Calculations with LDA (VWN), carried out in FLEUR, provide the effective electron mass and band gap of the 11 crystals of three elements listed below. Prior to these calculations, all structures were relaxed with rev-vdW-DF2. The mean atomic mass listed in the table is obtained from the formula and not from the calculations.

| crystal | structure | mean atomic mass (u) | electron mass (mₑ) | band gap (eV) |
|---|---|---|---|---|
| Ca2SO | P-4m2 | 32 | 0.511 | 2.236 |
| SnPbBr4 | R-3m | 108 | 0.405 | 1.980 |
| SnPbI4 | R-3m | 139 | 0.311 | 1.778 |
| MgGeO2 | P4mm | 32 | 0.769 | 1.446 |
| GeSnO2 | P4/nmm | 56 | 0.286 | 0.869 |
| Ge2SeS | P2_1/c | 64 | 0.254 | 0.795 |
| WMoTe4 | P-6m2 | 132 | 0.471 | 0.733 |
| Ca2Bi2Se5 | P-3m1 | 99 | 0.178 | 0.699 |
| Sn2SeS | P2_1/m | 87 | 0.189 | 0.574 |
| Sr2Bi2Se5 | P-3m1 | 110 | 0.178 | 0.526 |
| Ba2Bi2Se5 | P-3m1 | 121 | 0.209 | 0.412 |

In general, crystals with a larger band gap also have a larger effective electron mass, although the relation is not strict. One exception is Ca2Bi2Se5, compared with Ba2Bi2Se5. Although the band gap of Ca2Bi2Se5 is larger (0.699 eV against 0.412 eV), its effective electron mass (0.178 mₑ) is smaller than that of Ba2Bi2Se5 (0.209 mₑ). A mean effective electron mass of 0.202 mₑ is obtained for the 5 crystals that contain selenium, against 0.459 mₑ for all others.